Point defects in crystals that contain cadmium: computed distance to the site's neighbours, maximum gap near the Fermi level and change in volume per atom

Listed here are the distance to the site's neighbours, maximum gap near the Fermi level and change in volume per atom of 16 point defects in crystals that contain cadmium. All values were obtained from r2SCAN calculations run in VASP.

```
crystal       crystal structure                                         defect  mean distance to neighbours (Å)  max. gap near the Fermi level (eV)  change in volume (%)
CsCd4As3                 P4/mmm                     Rb-doped, cell of 32 atoms                            4.184                                0.58                 −0.75
CdHg5Te6                     P1                                       16.7% Bi                            3.002                                0.20                 −1.56
CaCd2P2                   P-3m1                                        8.33% S                            2.894                                1.13                  0.60
CdAs2                    I4_122                                       6.25% Bi                            2.835                                0.49                  1.98
CdTe                   wurtzite                                       5.56% Ga                            2.796                                0.87                  0.00
Cd4Te3Se                    R3m                     Sb-doped, cell of 32 atoms                            2.778                                0.82                  1.00
Zn4Cd4Te5Se3                 Pm                                         25% Ga                            2.766                                0.27                 −0.41
Cd3Se2S                    P3m1                                       8.33% Sb                            2.756                                0.65                  1.04
Cd2TeSe                     R3m                                          25% P                            2.522                                0.72                 −4.42
Cd3HgS4                    Amm2                     Ag-doped, cell of 32 atoms                            2.513                                0.97                 −0.84
Cd4SeS3                    P3m1                                         25% Al                            2.461                                1.42                 −2.96
CdS                       I-4m2  25% Mn, +2% biaxial strain in the (001) plane                            2.437                                1.05                 −3.62
CdGeO3                      R-3                                       12.5% Sb                            2.400                                1.79                  3.07
Zn3CdHgS5                   R3m                                       11.1% Ga                            2.362                                0.75                  1.73
Mg2Zn2CdO5                   Cm                                        16.7% Y                            2.143                                1.58                  3.69
In2CdO4                  spinel                     Ga-doped, cell of 56 atoms                            2.036                                1.52                 −1.22
```

Where a crystal has a larger maximum gap near the Fermi level than another, its distance to the site's neighbours is in most cases smaller. A counterexample is given by CaCd2P2 with 8.33% S and Cd2TeSe with 25% P. Although CaCd2P2 with 8.33% S has the larger maximum gap near the Fermi level (1.13 eV against 0.72 eV), a larger distance to the site's neighbours is obtained for it (2.894 Å against 2.522 Å). The 3 crystals that contain oxygen have a mean maximum gap near the Fermi level of 1.63 eV. For the remaining crystals it is 0.76 eV. In terms of maximum gap near the Fermi level, CdGeO3 with 12.5% Sb comes out on top with 1.79 eV, and CdHg5Te6 with 16.7% Bi at the bottom with 0.20 eV.